**Point defects in crystals that contain tin: change in volume per atom, distance to the site's neighbours and maximum gap near the Fermi level**

I ran HSE06 calculations in VASP for 10 point defects in crystals that contain tin. The table gives their change in volume per atom, distance to the site's neighbours and maximum gap near the Fermi level.

| crystal | crystal structure | defect | change in volume (%) | mean distance to neighbours (Å) | max. gap near the Fermi level (eV) |
|---|---|---|---|---|---|
| SiSn6O8 | F-43m | 16.7% Ge | −2.188 | 1.87 | 2.4 |
| SnS | Pnma | Na-doped, cell of 32 atoms | −2.063 | 2.80 | 1.0 |
| Si2SnN4 | Cc | C-doped, cell of 28 atoms | 1.086 | 1.84 | 2.4 |
| BaSnO3 | cubic perovskite | 16.7% S | 12.262 | 2.46 | 1.3 |
| ZnCdSn2As4 | I-4 | Al-doped, cell of 40 atoms | 0.880 | 2.49 | 0.4 |
| SrSnO3 | Imma | 16.7% S | 12.204 | 2.48 | 2.2 |
| SnS2 | Fd-3m | 25% Au | −2.599 | 2.49 | 0.6 |
| ZnSnP2 | I-42d | 25% Te | 4.251 | 2.85 | 0.8 |
| SnO2 | rutile | 25% Pd | −3.400 | 2.00 | 1.8 |
| ZnSnSb2 | I-42d | Ge-doped, cell of 40 atoms | −0.987 | 2.67 | 0.6 |

The distance to the site's neighbours of ZnSnP2 with 25% Te is the largest here, 2.85 Å. The distance to the site's neighbours of C-doped Si2SnN4 is the smallest, 1.84 Å. Crystals with a larger maximum gap near the Fermi level mostly have a smaller distance to the site's neighbours. It is a tendency, not a strict rule. ZnSnP2 with 25% Te and Al-doped ZnCdSn2As4 go against this. ZnSnP2 with 25% Te has the larger maximum gap near the Fermi level, 0.8 eV against 0.4 eV. Yet its distance to the site's neighbours is larger, 2.85 Å against 2.49 Å. The 3 crystals that contain zinc have a mean distance to the site's neighbours of 2.67 Å. The others average 2.28 Å.